### Calculated formation energy, density of states near the Fermi level and band gap for crystals that contain gallium

The formation energy, density of states near the Fermi level and band gap shown for these 9 crystals that contain gallium come from LDA calculations run in VASP. The calculations do not establish that each of these crystals can be made, and some exist only on paper.

| crystal | formation energy (eV/atom) | DOS within 0.2 eV of the Fermi level (states/eV per atom) | band gap (eV) |
|---|---|---|---|
| Ga2GeTe (R3m) | -0.1223 | 0.1 | 0.0 |
| AlGaO3 (cubic perovskite) | -1.9403 | 0.4 | 0.0 |
| AlGa2AsN2 (P3m1) | -0.5883 | 0.2 | 0.0 |
| LiGa2Ir (Heusler) | -0.5438 | 0.4 | 0.0 |
| Li2Zn2GaSb (R3m) | -0.2251 | 0.3 | 0.0 |
| GaAgSO (R3m) | -0.7713 | 0.1 | 0.0 |
| Ga3Au2Ir2Sn3 (Pm) | -0.2099 | 0.3 | 0.0 |
| ZnGaNiBi (P3m1) | -0.0688 | 0.4 | 0.0 |
| GaSb2AsP2 (P3m1) | 0.1522 | 0.3 | 0.0 |

In this table, the density of states near the Fermi level and the formation energy show no clear relation.